We report the mean nearest-neighbour distance and maximum atomic spin moment of 9 films with (0001) faces. All values were computed with PBE in GPAW.

| crystal | crystal structure | film | mean nearest-neighbour distance (Å) | max. spin moment of an atom (μB) |
|---|---|---|---|---|
| MnFe2(0001) | CdI2 type | 4.9 Å | 2.27 | 2.748 |
| Fe2O3(0001) | R-3c | 8.9 Å | 1.89 | 3.520 |
| Fe3Ni2(0001) | R-3m | 8.2 Å | 2.36 | 3.030 |
| TiNb3Mn2(0001) | – | 11 Å, Ti at the surface | 2.63 | 1.025 |
| Mn3Sn(0001) | P6_3/mmc | 8.6 Å | 2.56 | 2.810 |
| Co2Ru(0001) | CdI2 type | 12.5 Å | 2.51 | 1.643 |
| Ni(0001) | hcp | 6.1 Å | 2.47 | 0.745 |
| Co(0001) | P6_3/mmc | 6.1 Å | 2.45 | 1.736 |
| TiAg2(0001) | – | 14 Å, Ti at the surface | 2.91 | 0.479 |

The maximum atomic spin moment reaches its maximum of 3.520 μB for Fe2O3(0001). Its minimum, 0.479 μB, belongs to TiAg2(0001). In most cases, the crystals with a larger maximum atomic spin moment have a smaller mean nearest-neighbour distance. Mn3Sn(0001) and Ni(0001) run against this trend. Mn3Sn(0001) has the larger maximum atomic spin moment (2.810 μB against 0.745 μB). Yet its mean nearest-neighbour distance is larger (2.56 Å against 2.47 Å). Averaged over the 3 crystals that contain iron, the maximum atomic spin moment is 3.099 μB. The other crystals give a mean of 1.406 μB.